The table lists the Debye temperature, elastic constant C11 and formation energy of 9 crystals of two elements, calculated with PET-OMAD-S in UPET 0.3.1.

```json
[
  {"crystal": "W3As4", "structure": "I4/mmm", "elastic Debye temperature (K)": 364.36, "C11 (GPa)": 305.23, "formation energy (eV/atom)": 0.13},
  {"crystal": "Ag5Pt3", "structure": "R-3m", "elastic Debye temperature (K)": 252.53, "C11 (GPa)": 272.70, "formation energy (eV/atom)": 0.00},
  {"crystal": "Nb3Al", "structure": "Pm-3n", "elastic Debye temperature (K)": 318.69, "C11 (GPa)": 218.40, "formation energy (eV/atom)": -0.18},
  {"crystal": "Hf3Pd5", "structure": "P4/mmm", "elastic Debye temperature (K)": 249.97, "C11 (GPa)": 191.18, "formation energy (eV/atom)": -0.79},
  {"crystal": "MoPb2", "structure": "P6_222", "elastic Debye temperature (K)": 207.90, "C11 (GPa)": 138.13, "formation energy (eV/atom)": 0.68},
  {"crystal": "PbTe", "structure": "rock salt", "elastic Debye temperature (K)": 159.05, "C11 (GPa)": 114.91, "formation energy (eV/atom)": -0.37},
  {"crystal": "Si3Sn5", "structure": "P-43m", "elastic Debye temperature (K)": 239.84, "C11 (GPa)": 73.16, "formation energy (eV/atom)": 0.13},
  {"crystal": "SiSn7", "structure": "P-43m", "elastic Debye temperature (K)": 187.55, "C11 (GPa)": 60.18, "formation energy (eV/atom)": 0.05},
  {"crystal": "NaH", "structure": "rock salt", "elastic Debye temperature (K)": 485.76, "C11 (GPa)": 45.46, "formation energy (eV/atom)": -0.21}
]
```

We find no clear link between the elastic constant C11 and the formation energy in this set. MoPb2 has the highest formation energy in the table, at 0.68 eV/atom, and Hf3Pd5 the lowest, at -0.79 eV/atom.